For 14 crystals of space group P4/mmm, we collect here the densities of states near the Fermi level as obtained from TPSS calculations carried out in VASP. Before these calculations, the crystal structures had been relaxed with PBEsol. Note that the mean atomic mass is determined by the composition, not by the calculations.

```
crystal    DOS within 0.2 eV of the Fermi level (states/eV per atom)  mean atomic mass (u)
La2ZrCoO6                                                       0.11                  52.4
Sr2TaBiO6                                                       0.11                  66.1
Sr2TiNbO6                                                       0.19                  41.2
SrAl2SnO6                                                       0.21                  35.6
Sr2ZrNbO6                                                       0.22                  45.5
Sr2HfNbO6                                                       0.23                  54.3
La2AlFeO6                                                       0.25                  45.7
SrTi3O6                                                         0.30                  32.7
Sr2NbSnO6                                                       0.33                  48.3
ZrTaN2                                                          0.40                  75.0
Sr2TiCoO6                                                       0.44                  37.8
MnFeNi6                                                         0.66                  57.9
Ta3Pt5W2                                                        0.70                 188.6
ZrNbO4                                                          0.72                  41.4
```

Knowing the mean atomic mass of a crystal in this set says little about its density of states near the Fermi level. If we separate the 11 crystals that contain oxygen from the rest, their mean density of states near the Fermi level is 0.28 states/eV per atom, against 0.59 states/eV per atom for the others.